## Calculated density, formation energy and mean nearest-neighbour distance of crystals of space group R3m that contain arsenic

We calculated the density, formation energy and mean nearest-neighbour distance of 9 crystals of space group R3m that contain arsenic with PBEsol in SIESTA. The results are collected in the table.

| crystal | density (g/cm³) | formation energy (eV/atom) | mean nearest-neighbour distance (Å) |
|---|---|---|---|
| Bi7As | 9.460 | 0.028 | 2.97 |
| Tl3AsSe3 | 7.634 | −0.304 | 2.76 |
| AlIn4Sb3As2 | 5.294 | −0.127 | 2.68 |
| AlIn6Sb3As4 | 5.345 | −0.147 | 2.67 |
| GaSb3As4 | 5.010 | 0.113 | 2.63 |
| Ga5Sb2As3 | 5.295 | −0.218 | 2.51 |
| AlInAsP | 4.214 | −0.345 | 2.48 |
| AlTlAsP | 5.532 | −0.124 | 2.46 |
| AlGaAsP | 3.843 | −0.417 | 2.40 |

The highest density belongs to Bi7As (9.460 g/cm³). The lowest belongs to AlGaAsP (3.843 g/cm³). Crystals with a higher density mostly have a larger mean nearest-neighbour distance as well. The tendency fails for AlTlAsP and AlIn4Sb3As2. Although AlTlAsP has the higher density, 5.532 g/cm³ against 5.294 g/cm³, its mean nearest-neighbour distance of 2.46 Å is smaller than the 2.68 Å of AlIn4Sb3As2. The 5 crystals that contain aluminium have a mean density of 4.846 g/cm³. For the others, the mean is 6.850 g/cm³.

Some of these crystals exist only on paper, and calculations of this kind do not show which of them can be made.